**Calculated work function and density of states near the Fermi level: films that contain tungsten**

Each row is one of 11 films that contain tungsten, with its work function and density of states near the Fermi level as calculated with PBE in SIESTA. Just so it's clear where the structures come from, they had been relaxed with PBEsol beforehand, not with the method used for these values.

```
crystal             crystal structure                    film  work function (eV)  DOS within 0.2 eV of the Fermi level (states/eV per atom)
TaWN2(11-20)                    P-6m2                   4.3 Å                3.69                                                        0.9
Ti3Nb2W5C10(11-20)                  –  8 Å, Nb at the surface                4.09                                                        0.6
IrWO4(010)                       Cmmm                   6.7 Å                5.36                                                        0.8
WP2(110)                         C2/m                   5.8 Å                4.87                                                        0.5
TiW(010)                         Cmmm                   4.5 Å                4.14                                                        1.7
TaW6(001)                        C2/m                  21.1 Å                3.51                                                        0.5
WMo6(11-20)                       R-3                  17.6 Å                3.88                                                        0.7
W3Mo(010)                        Immm                   4.5 Å                4.32                                                        0.9
TaNb2WO8(010)                    Cmm2                   7.0 Å                4.74                                                        0.5
NiPtW(100)                       Imm2                   4.1 Å                4.41                                                        1.0
WSi2(110)                      I4/mmm                  11.3 Å                4.19                                                        0.4
```

Of all the crystals here, TiW(010) gives the highest density of states near the Fermi level, 1.7 states/eV per atom, and WSi2(110) the lowest density of states near the Fermi level, 0.4 states/eV per atom. There is no obvious connection in this table between the density of states near the Fermi level of a crystal and its work function.